**The maximum shift of a host atom, outward shift of the neighbours and defect formation energy of nitrogen vacancies, as calculated**

For 10 nitrogen vacancies, the maximum shift of a host atom, outward shift of the neighbours and defect formation energy were calculated with PBEsol, using VASP, and are collected in the following table.

<table>
<tr><th>crystal</th><th>crystal structure</th><th>defect</th><th>max. shift of a host atom (Å)</th><th>mean outward shift of neighbours (Å)</th><th>defect formation energy (eV)</th></tr>
<tr><td>HfTi4N5</td><td>C2/m</td><td>N vacancy (next to 2 Hf and 4 Ti), cell of 29 atoms</td><td>0.105</td><td>0.068</td><td>3.16</td></tr>
<tr><td>Zr2SN2</td><td>P6_3/mmc</td><td>N vacancy, cell of 29 atoms</td><td>0.094</td><td>0.052</td><td>3.01</td></tr>
<tr><td>ScAl2GaN4</td><td>Pm</td><td>N vacancy (next to 3 Al and 1 Ga), cell of 31 atoms</td><td>0.200</td><td>0.030</td><td>5.17</td></tr>
<tr><td>AlGa2N3</td><td>P3m1</td><td>N vacancy (site 2 of 6), cell of 47 atoms</td><td>0.088</td><td>-0.025</td><td>5.69</td></tr>
<tr><td>Sc2AlInN4</td><td>P3m1</td><td>N vacancy (next to 1 Al and 3 Sc), cell of 31 atoms</td><td>0.059</td><td>-0.029</td><td>4.19</td></tr>
<tr><td>GaAlN2</td><td>Cm</td><td>N vacancy (site 3 of 6), cell of 23 atoms</td><td>0.113</td><td>-0.034</td><td>5.25</td></tr>
<tr><td>AlGaInN3</td><td>P3m1</td><td>N vacancy (next to 1 Al and 3 In), cell of 35 atoms</td><td>0.210</td><td>-0.066</td><td>1.80</td></tr>
<tr><td>GaInN2</td><td>P3m1</td><td>N vacancy (next to 1 Ga and 3 In), cell of 35 atoms</td><td>0.167</td><td>-0.081</td><td>1.52</td></tr>
<tr><td>Si5Ge7N16</td><td>P1</td><td>N vacancy (site 14 of 16), cell of 27 atoms</td><td>0.257</td><td>-0.083</td><td>3.63</td></tr>
<tr><td>Ti2TaWN2</td><td>P4mm</td><td>N vacancy (next to 4 Ta, 1 Ti and 1 W), cell of 23 atoms</td><td>0.412</td><td>-0.089</td><td>2.06</td></tr>
</table>

The maximum shift of a host atom is largest for the N vacancy in Ti2TaWN2 (0.412 Å) and smallest for the N vacancy in Sc2AlInN4 (0.059 Å). Where the outward shift of the neighbours is larger, the maximum shift of a host atom is mostly smaller. This does not hold for the N vacancy in HfTi4N5 and the N vacancy in Sc2AlInN4. The outward shift of the neighbours of the N vacancy in HfTi4N5 is larger (0.068 Å against -0.029 Å), but its maximum shift of a host atom is larger, at 0.105 Å against 0.059 Å. Only neutral defects were considered, and their energies were obtained for atoms exchanged with the pure elements.